**Calculated maximum shift of a host atom and density of states near the Fermi level of silicon vacancies**

The table lists the maximum shift of a host atom and density of states near the Fermi level of 18 silicon vacancies, calculated with r2SCAN in VASP.

```
crystal     crystal structure                                                           defect  max. shift of a host atom (Å)  DOS within 0.4 eV of the Fermi level (states/eV per atom)
Hf3Si2                 P4/mbm                                     Si vacancy, cell of 29 atoms                          0.034                                                      0.681
MnSi                    P2_13                                     Si vacancy, cell of 31 atoms                          0.054                                                      0.435
W3MoSi8                  P2/m                       Si vacancy (site 1 of 4), cell of 23 atoms                          0.123                                                      0.347
ZrTiWSi6                   P2  Si vacancy (next to 9 Si, 1 Ti, 1 W and 3 Zr), cell of 35 atoms                          0.129                                                      0.340
TaWMo2Si8                Pmmm       Si vacancy (next to 4 Mo, 5 Si and 1 Ta), cell of 23 atoms                          0.119                                                      0.318
TiWSi4                   F222        Si vacancy (next to 5 Si, 3 Ti and 2 W), cell of 35 atoms                          0.151                                                      0.305
ZrHfTi2Si8                 Pm                       Si vacancy (site 8 of 8), cell of 23 atoms                          0.117                                                      0.295
Ca3LaSi8                P-4m2                       Si vacancy (site 1 of 4), cell of 23 atoms                          0.110                                                      0.283
MgSi2B2                  Pnnm                                     Si vacancy, cell of 29 atoms                          0.363                                                      0.279
TaSi2                  P6_222                                     Si vacancy, cell of 26 atoms                          0.108                                                      0.278
PdPtSi                  I-4m2                                     Si vacancy, cell of 23 atoms                          0.080                                                      0.277
SrAuSi3                  I4mm                       Si vacancy (5-fold site), cell of 24 atoms                          0.268                                                      0.253
ZrSi2                    Cmcm             Si vacancy (next to 2 Si and 6 Zr), cell of 29 atoms                          0.266                                                      0.239
CaSi2                    R-3m                       Si vacancy (site 2 of 2), cell of 23 atoms                          0.144                                                      0.227
Si4GeSn3                 P3m1                       Si vacancy (site 3 of 4), cell of 31 atoms                          2.035                                                      0.130
Si4GeC3                  Amm2                       Si vacancy (next to 2 C), cell of 31 atoms                          0.499                                                      0.122
Si5GeC4                    Cm                       Si vacancy (site 4 of 5), cell of 29 atoms                          0.852                                                      0.087
Si3C                    P-4m2                      Si vacancy (next to 4 Si), cell of 31 atoms                          0.424                                                      0.070
```

A higher density of states near the Fermi level mostly goes with a smaller maximum shift of a host atom in these crystals. An exception is the Si vacancy in ZrTiWSi6: its density of states near the Fermi level is higher than that of the Si vacancy in PdPtSi (0.340 states/eV per atom against 0.277 states/eV per atom), yet its maximum shift of a host atom is larger (0.129 Å against 0.080 Å). The Si vacancy in W3MoSi8 and the Si vacancy in TaSi2 also depart from the tendency. The Si vacancy in W3MoSi8 has the higher density of states near the Fermi level (0.347 states/eV per atom against 0.278 states/eV per atom), but its maximum shift of a host atom, 0.123 Å, is larger than that of the Si vacancy in TaSi2, 0.108 Å.